Computed values of formation energy and volume per atom for crystals of space group Cm

For 14 crystals of space group Cm, the formation energy and volume per atom were calculated with PET-MAD-S 1.6 using UPET. The results are collected in the following table.

```
crystal,formation energy (eV/atom),volume per atom (Å³)
Hf2TiVSi8,-0.462,14.8
Mg2Hg3Te4S,-0.595,32.4
Si2Ge3Sn2C,0.410,21.5
Cd4Te2SeS,-0.653,31.0
Mg4ZnCd3Se3S5,-1.217,24.5
Mg4Se3S,-1.522,25.4
Al3GaIn4N8,-0.678,13.0
WMoN2,-0.447,10.1
Y3Sc2InN6,-1.698,13.2
Ga5SbAs2P2,-0.404,22.8
Si5Pb3,0.320,25.9
Ge3Sn5,0.152,32.2
Si7Sn5,0.139,25.8
Ga4AsN3,-0.305,13.8
```

Comparing the formation energy with the volume per atom across the table reveals no clear pattern. Of the crystals in the table, Mg2Hg3Te4S has the largest volume per atom (32.4 Å³) and WMoN2 the smallest (10.1 Å³). For the 4 entries that contain nitrogen, the volume per atom averages 12.5 Å³. The remaining entries average 25.6 Å³.